### Formation energy, minimum optical phonon frequency, band gap and maximum zone-centre phonon frequency without LO shift of crystals that contain potassium

The table lists formation energy, minimum optical phonon frequency, band gap and maximum zone-centre phonon frequency without LO shift for 9 crystals that contain potassium. All values were calculated at the PBEsol level with VASP 6.6.1.

| crystal | structure | formation energy (eV/atom) | min. optical phonon at Γ (cm⁻¹) | band gap (eV) | max. phonon at Γ, no LO shift (cm⁻¹) |
|---|---|---|---|---|---|
| KLaHf2O6 | Fm-3m | -3.3055 | -238.8 | 2.8 | 882.37 |
| KLaZr2O6 | Amm2 | -3.3052 | -31.7 | 3.2 | 748.89 |
| KHfTiBiO6 | F-43m | -2.5507 | -261.6 | 1.2 | 860.79 |
| K2NbBiO6 | Fm-3m | -1.9145 | 83.0 | 0.5 | 801.36 |
| Cs2K3NaTeO2 | P-4m2 | -1.0188 | -38.1 | 0.2 | 414.97 |
| KCaBi | P4/nmm | -0.7095 | 53.5 | 0.9 | 190.01 |
| KPbSb | P4/nmm | -0.2468 | 38.2 | 0.0 | 105.05 |
| CsK2P | Heusler | -0.1848 | 68.0 | 1.2 | 124.09 |
| KCrH3 | cubic perovskite | 0.0168 | 181.1 | 0.0 | 1094.94 |

The 5 crystals that contain oxygen have a mean band gap of 1.6 eV. The others average 0.5 eV. The band gap and the formation energy tend to move in opposite directions. CsK2P breaks the pattern when set beside Cs2K3NaTeO2. Its band gap is larger (1.2 eV against 0.2 eV). Its formation energy, however, is higher (-0.1848 eV/atom against -1.0188 eV/atom). Expect PBEsol band gaps to be on the small side. Measured values are usually larger. A negative frequency in the table below is an imaginary one. Its presence tells us the structure cannot stay in this form. These results say nothing about whether each crystal can actually be made. Some are known only from calculations.